Volume per atom, shortest interatomic distance, density and band gap of selected crystals that contain barium

Using PBEsol within the unnamed code, we calculated the volume per atom, shortest interatomic distance, density and band gap of 18 crystals that contain barium. The results are collected in the table.

```
crystal	structure	volume per atom (Å³)	shortest distance (Å)	density (g/cm³)	band gap (eV)
BaB6	Pm-3m	10.9	1.736	4.4	0.00
BaS	rock salt	31.7	3.166	4.4	2.04
BaAg2GeS4	I-42m	22.8	2.224	5.1	0.48
Ba3SiO	Pm-3m	29.6	2.645	5.1	0.00
Ba4Sb2O	I4/mmm	35.0	2.601	5.5	0.53
BaH2	P-3m1	14.0	2.264	5.5	0.00
BaCuSF	P4/nmm	18.2	2.394	5.7	1.48
BaTiO3	P4mm	12.7	1.840	6.1	1.85
BaZrO3	cubic perovskite	14.6	2.090	6.3	3.18
BaZrO3	I4/mcm	14.6	2.095	6.3	3.26
Ba3PtC	Pm-3m	31.2	2.693	6.6	0.00
BaMnO3	cubic perovskite	11.7	1.940	6.8	0.00
BaNi2As2	I4/mmm	19.3	2.330	7.0	0.00
Ba2CuHgO4	P4/mmm	17.7	1.926	7.1	0.00
BaSnO3	cubic perovskite	14.0	2.061	7.2	0.86
BaO	CsCl type	17.6	2.837	7.2	1.75
BaBiO3	C2/m	16.4	2.135	8.0	0.00
Ba2TaBiO6	R-3	15.5	1.993	8.1	2.46
```

For the crystals listed, the density shows no evident dependence on the band gap.